# The change in volume per atom, gap between filled and empty levels and distance to the site's neighbours of point defects in crystals that contain lithium

Here we look at 6 point defects in crystals that contain lithium. For each one, the table gives the change in volume per atom, gap between filled and empty levels and distance to the site's neighbours, calculated with r2SCAN+D4 using the unnamed code.

| crystal | crystal structure | defect | change in volume (%) | gap between filled and empty levels (eV) | mean distance to neighbours (Å) |
|---|---|---|---|---|---|
| LiC2O2 | C2/m | P-doped, cell of 50 atoms | 3.339 | 1.2 | 1.5165 |
| LiO | P6_3/mmc | Be-doped, cell of 32 atoms | 1.606 | 1.1 | 1.8871 |
| Li4HN | I4_1/a | C-doped, cell of 60 atoms | 1.389 | 1.0 | 2.1298 |
| Li2O | antifluorite | Cd-doped, cell of 48 atoms | 5.948 | 0.6 | 2.2845 |
| LiAlO2 | P4_12_12 | 25% Mg | 6.189 | 0.0 | 2.0278 |
| LiAuS | Fddd | Zn-doped, cell of 24 atoms | −0.469 | 0.0 | 2.3710 |

Of all the crystals in the table, Zn-doped LiAuS has the largest distance to the site's neighbours, 2.3710 Å, and P-doped LiC2O2 has the smallest, 1.5165 Å. There is a tendency here: a larger distance to the site's neighbours usually goes along with a smaller gap between filled and empty levels. The trend is not followed by Cd-doped Li2O and LiAlO2 with 25% Mg. The distance to the site's neighbours of Cd-doped Li2O is larger (2.2845 Å, against 2.0278 Å for LiAlO2 with 25% Mg), while the gap between filled and empty levels of Cd-doped Li2O, at 0.6 eV, is larger than the 0.0 eV of LiAlO2 with 25% Mg.